**Density and lattice parameter a of crystals of space group P-6 that contain carbon, calculated values**

This brief covers 14 crystals of space group P-6 that contain carbon. Their density and lattice parameter a, as listed in the table, were calculated with r2SCAN in VASP 6.6.1.

```json
[
  {"crystal": "TaV4WC6", "density (g/cm³)": 9.0, "a (Å)": 5.01},
  {"crystal": "TaVC2", "density (g/cm³)": 9.9, "a (Å)": 5.06},
  {"crystal": "NbVC2", "density (g/cm³)": 6.4, "a (Å)": 5.08},
  {"crystal": "TaVCN", "density (g/cm³)": 10.0, "a (Å)": 5.10},
  {"crystal": "TaRuCN", "density (g/cm³)": 11.4, "a (Å)": 5.17},
  {"crystal": "TaMoCN", "density (g/cm³)": 11.1, "a (Å)": 5.23},
  {"crystal": "TaWCN", "density (g/cm³)": 14.3, "a (Å)": 5.23},
  {"crystal": "NbAlC2", "density (g/cm³)": 5.1, "a (Å)": 5.23},
  {"crystal": "TaRuC2", "density (g/cm³)": 11.3, "a (Å)": 5.25},
  {"crystal": "TaNbCN", "density (g/cm³)": 10.5, "a (Å)": 5.27},
  {"crystal": "HfMoCN", "density (g/cm³)": 10.5, "a (Å)": 5.30},
  {"crystal": "Ta2NbC3", "density (g/cm³)": 11.2, "a (Å)": 5.30},
  {"crystal": "TaNbC2", "density (g/cm³)": 10.1, "a (Å)": 5.31},
  {"crystal": "TaNb5C6", "density (g/cm³)": 8.1, "a (Å)": 5.31}
]
```

The highest density in the table belongs to TaWCN (14.3 g/cm³). The lowest belongs to NbAlC2 (5.1 g/cm³). For these crystals, lattice parameter a and density vary largely independently of one another. Averaged over the 11 crystals that contain tantalum, the density is 10.6 g/cm³. For the remaining crystals the mean is 7.3 g/cm³.